# Crystals of space group R-3m and their calculated density of states near the Fermi level and maximum atomic spin moment

Listed here are 11 crystals of space group R-3m with their density of states near the Fermi level and maximum atomic spin moment, calculated at the PBEsol level using VASP 6.6.1. The geometry of each crystal comes from a prior relaxation with PBE. The column of mean atomic masses is derived from the formulas alone.

| crystal | DOS within 0.2 eV of the Fermi level (states/eV per atom) | mean atomic mass (u) | max. spin moment of an atom (μB) |
|---|---|---|---|
| GaTlCo4Re2 | 1.0 | 110.3 | 1.1 |
| FeNi4Pt2 | 1.4 | 97.3 | 2.9 |
| Co3Ag3Sn2 | 0.8 | 92.2 | 1.7 |
| GaFe2Ag4Si | 1.1 | 80.1 | 2.9 |
| Mn2GaAg4Si | 0.3 | 79.9 | 3.9 |
| ZnNi4 | 1.5 | 60.0 | 0.6 |
| Co3Ni3Cu2 | 1.4 | 60.0 | 1.8 |
| FeNi | 0.9 | 57.3 | 2.5 |
| CrNi3 | 1.6 | 57.0 | 0.4 |
| Al2Co2Cu | 1.1 | 47.1 | 1.1 |
| LiMnS2 | 0.4 | 31.5 | 3.7 |

The maximum atomic spin moment ranges from 0.4 μB for CrNi3 to 3.9 μB for Mn2GaAg4Si. The table shows a general trend of lower densities of states near the Fermi level in crystals with larger maximum atomic spin moments. FeNi4Pt2 does not fit this tendency: its maximum atomic spin moment is larger than that of GaTlCo4Re2 (2.9 μB against 1.1 μB), yet its density of states near the Fermi level is higher (1.4 states/eV per atom against 1.0 states/eV per atom).